Calculations with PET-OMat-S+D3(BJ) in UPET supplied the density, transverse speed of sound and Poisson's ratio for the 19 crystals that contain rubidium listed here. The column for mean atomic mass stands apart from the others, since it is obtained from the formula alone.

```
crystal                    density (g/cm³)  transverse speed of sound (km/s)  mean atomic mass (u)  Poisson's ratio
RbKIBr (P4/mmm)                       3.24                             1.406                    83           0.2908
Rb4CdAsP (R3m)                        3.26                             1.390                    80           0.3100
RbKMn2F6 (Fm-3m)                      3.74                             2.833                    35           0.2928
RbKLa2S4 (C2/m)                       3.78                             2.479                    66           0.2547
Rb2ICl (P4/mmm)                       3.83                             1.411                    83           0.2923
RbKSe3 (Cm)                           3.84                             1.596                    72           0.2680
CsRbMgSe2 (P-4m2)                     3.84                             1.587                    80           0.3314
RbMgSb (P4/nmm)                       3.90                             1.863                    77           0.2584
CsRbK2Se6 (Cm)                        3.95                             1.496                    77           0.2774
Rb2SnBr6 (Fm-3m)                      4.16                             1.270                    85           0.3023
RbMnF3 (cubic perovskite)             4.17                             2.695                    39           0.2884
CsRbPb2Cl6 (Pmn2_1)                   4.37                             1.357                    85           0.3018
Rb4PdPtC4 (C2/m)                      4.39                             1.922                    69           0.3071
RbKLa2Se4 (C2/m)                      4.60                             2.088                    90           0.2561
Rb2Au2ICl5 (P1)                       4.64                             1.057                    87           0.3394
RbCdP (P4/nmm)                        4.73                             1.904                    76           0.2551
RbIn2AgBr8 (P-1)                      4.75                             1.356                    89           0.3287
Rb2Au2I3Cl3 (P1)                      5.03                             0.807                   105           0.3600
CsRbPb2I6 (Pmn2_1)                    5.34                             1.130                   139           0.2951
```

The highest transverse speed of sound in the table belongs to RbKMn2F6 (2.833 km/s), the lowest to Rb2Au2I3Cl3 (0.807 km/s). A higher transverse speed of sound usually goes along with a lower mean atomic mass, although the pattern is not strict. The tendency does not hold everywhere. For RbKLa2Se4, the transverse speed of sound is 2.088 km/s, above the 1.390 km/s of Rb4CdAsP, but the mean atomic mass of RbKLa2Se4, 90 u, is higher than that of Rb4CdAsP, 80 u. Separating out the 5 crystals that contain iodine gives an average transverse speed of sound of 1.162 km/s for this group and 1.845 km/s for all others.